The table lists band gaps for 11 crystals that contain phosphorus, calculated with PBE0@PBE in GPAW 26.7.0. All crystal structures had been relaxed with PBEsol before these calculations. Unlike the other columns, the mean atomic mass is fixed by the formula alone.

| crystal | mean atomic mass (u) | band gap (eV) |
|---|---|---|
| BPO4 (I-4) | 18 | 10.189 |
| Ga3As2PO12 (C2) | 32 | 6.125 |
| Ca6AsPN2 (P4/mmm) | 37 | 2.440 |
| AuAsP2O7 (C2) | 41 | 4.409 |
| LuPO4 (I4_1/amd) | 45 | 8.787 |
| In2BP3 (I-4m2) | 56 | 1.737 |
| Ga2AsP (Cm) | 61 | 1.616 |
| AlIn3P4 (Cm) | 62 | 2.599 |
| Ga4As3P (Amm2) | 67 | 2.278 |
| SnPI (Cm) | 92 | 1.573 |
| Cd2PI (P3m1) | 96 | 1.522 |

BPO4 has the largest band gap in the table (10.189 eV), and Cd2PI has the smallest band gap (1.522 eV). On the whole, the band gap is smaller for crystals whose mean atomic mass is higher. An exception: LuPO4 has a higher mean atomic mass than Ca6AsPN2 (45 u against 37 u), yet its band gap is larger (8.787 eV against 2.440 eV). Compared with In2BP3, AlIn3P4 too combines a higher mean atomic mass (62 u against 56 u) with a larger band gap (2.599 eV against 1.737 eV). If the table is split, the 4 crystals that contain oxygen come to a mean band gap of 7.378 eV, the rest to 1.966 eV.